Computed mean nearest-neighbour distance, formation energy and density for a set of crystals of space group P-6m2

I calculated the mean nearest-neighbour distance, formation energy and density of 17 crystals of space group P-6m2 with MACE-MPA-0, using MACE, and the values are collected below. I list the mean atomic mass for reference. It comes from the formula, not from the calculations.

| crystal | mean nearest-neighbour distance (Å) | formation energy (eV/atom) | density (g/cm³) | mean atomic mass (u) |
|---|---|---|---|---|
| HfTaN2 | 2.223 | −1.4586 | 14.5 | 96.9 |
| CoRu2Mo | 2.600 | 0.1110 | 10.9 | 89.3 |
| HfTaNi6 | 2.528 | −0.4422 | 11.7 | 88.9 |
| InCu6Sn | 2.637 | 0.0063 | 8.8 | 76.9 |
| Co2Pd | 2.518 | 0.0819 | 9.8 | 74.8 |
| YMn6Ge5Sn | 2.593 | −0.3097 | 7.5 | 69.3 |
| NiCu3 | 2.530 | 0.0160 | 8.9 | 62.3 |
| YAgO2 | 2.319 | −2.0831 | 5.8 | 57.2 |
| CaMg4Hf | 3.005 | 0.1049 | 3.5 | 52.6 |
| Sc2ZnPbO6 | 2.062 | −2.2436 | 5.9 | 45.8 |
| Nb3SiC2N2 | 2.186 | −0.3604 | 6.8 | 44.9 |
| V3N | 2.225 | −0.4551 | 6.0 | 41.7 |
| Cr4AlGaC2 | 2.137 | −0.1961 | 6.1 | 41.1 |
| Na6TeC | 2.743 | 0.1543 | 2.3 | 34.7 |
| GaAlN2 | 1.923 | −0.7800 | 4.9 | 31.2 |
| NaMg14Nb | 3.095 | 0.1034 | 2.1 | 28.5 |
| SiGeO4 | 1.645 | −2.3280 | 2.4 | 27.5 |

The highest density I found is that of HfTaN2 (14.5 g/cm³). The lowest density is that of NaMg14Nb (2.1 g/cm³). Broadly, the mean atomic mass rises with the density across the table, though not in every case. An exception to this tendency: Cr4AlGaC2 has a density of 6.1 g/cm³, above the 3.5 g/cm³ of CaMg4Hf, but its mean atomic mass (41.1 u) is lower than that of CaMg4Hf (52.6 u). More room per atom explains why CaMg4Hf is less dense than Cr4AlGaC2. Its volume per atom of 24.870 Å³, against 11.134 Å³, more than makes up for its heavier atoms. I also see the tendency broken for Nb3SiC2N2 against YAgO2. With 6.8 g/cm³, Nb3SiC2N2 has a higher density than YAgO2 (5.8 g/cm³), while its mean atomic mass (44.9 u) is lower than that of YAgO2 (57.2 u). The lower density of YAgO2 comes from the room its atoms occupy. Its volume per atom is 16.302 Å³, compared with 11.034 Å³ for Nb3SiC2N2, and this outweighs its heavier atoms. For the 3 crystals that contain hafnium, the density averages 9.9 g/cm³, while the others average 6.3 g/cm³.